**Calculated effective hole mass, elastic constant C44 and effective electron mass of crystals of four elements**

This table contains 21 crystals of four elements. Their effective hole mass, elastic constant C44 and effective electron mass were computed with r2SCAN in VASP.

| crystal | structure | hole mass (mₑ) | C44 (GPa) | electron mass (mₑ) |
|---|---|---|---|---|
| AlGaInAs3 | P3m1 | 0.140 | 34.6 | 0.056 |
| In2CdSnP4 | I-42m | 0.170 | 44.9 | 0.072 |
| SrAlSnH | P3m1 | 0.192 | 31.6 | 0.282 |
| Be2SiGeAs4 | I-4 | 0.219 | 73.6 | 0.305 |
| MgSnPbS3 | P3m1 | 0.236 | 43.8 | 0.309 |
| AlInAsP | P3m1 | 0.237 | 30.9 | 0.127 |
| Sr6BiPN2 | Fm-3m | 0.267 | 38.4 | 0.260 |
| Be2SiGeP4 | I-4 | 0.286 | 88.9 | 0.329 |
| AlBAsN | P3m1 | 0.306 | 78.9 | 0.257 |
| Ge3TeSeS | P3m1 | 0.368 | 29.3 | 0.263 |
| AlBPN | P3m1 | 0.376 | 90.2 | 0.422 |
| Al2AgAsSe2 | I-4m2 | 0.401 | 24.1 | 0.187 |
| AlGaInN3 | P6_3mc | 0.530 | 72.8 | 0.172 |
| InSiCN | P3m1 | 0.540 | 77.8 | 0.233 |
| GaWBiO6 | P312 | 0.565 | 70.2 | 0.737 |
| GaBiTeO6 | P312 | 0.616 | 75.6 | 0.493 |
| KPb2PCl2 | P-6m2 | 0.617 | 19.1 | 0.572 |
| LuBi2ClO4 | P4/mmm | 0.903 | 25.9 | 0.277 |
| Sc2AgAsSe2 | I-4m2 | 0.965 | 9.9 | 1.150 |
| Ti2SiGeO8 | I-4m2 | 1.955 | 92.0 | 3.590 |
| Mg2ScCuS4 | I-42m | 2.045 | 28.0 | 1.000 |

The highest elastic constant C44 in the table is found for Ti2SiGeO8 (92.0 GPa), the lowest for Sc2AgAsSe2 (9.9 GPa). The effective hole mass and the elastic constant C44 vary largely independently of each other in the table. The mean elastic constant C44 is 83.1 GPa among the 4 crystals that contain silicon and 44.0 GPa among the others.